**Films with (110) faces: surface energy, ionisation energy, electron affinity and minimum direct gap**

The table below lists the surface energy, ionisation energy, electron affinity and minimum direct gap of 9 films with (110) faces. I calculate all values with LDA in GPAW.

| crystal | crystal structure | film | surface energy (J/m²) | ionisation energy (eV) | electron affinity (eV) | minimum direct gap (eV) |
|---|---|---|---|---|---|---|
| CaF2(110) | fluorite | 15.1 Å | 0.807 | 7.012 | 1.07 | 5.9 |
| Ga2S3(110) | Imm2 | 13.7 Å | 0.594 | 6.572 | 4.43 | 2.3 |
| BeSe(110) | zinc blende | 7.2 Å | 0.736 | 6.169 | 3.75 | 3.0 |
| ZrHfO4(110) | I4_1/a | 7.1 Å | 1.403 | 6.019 | 2.58 | 3.5 |
| GaP(110) | zinc blende | 5.8 Å | 1.036 | 5.579 | 5.29 | 0.7 |
| AlSb(110) | zinc blende | 19.5 Å | 0.714 | 5.032 | 4.44 | 1.2 |
| Na2S(110) | antifluorite | 6.8 Å | 0.493 | 4.718 | 2.74 | 2.2 |
| Pb2SeS(110) | P4/mmm | 8.9 Å | 0.382 | 4.482 | 3.97 | 0.5 |
| KNaH2(110) | P4/mmm | 15.4 Å | 0.161 | 3.808 | 1.44 | 2.6 |

On the whole, the ionisation energy rises with the surface energy: where the surface energy is higher, the ionisation energy tends to be higher too. Compare GaP(110) with Ga2S3(110). The surface energy is 1.036 J/m² for GaP(110) and 0.594 J/m² for Ga2S3(110). The ionisation energy is 5.579 eV and 6.572 eV. So GaP(110) has the higher surface energy and yet the lower ionisation energy. KNaH2(110) has the lowest ionisation energy, 3.808 eV, and CaF2(110) the highest, 7.012 eV.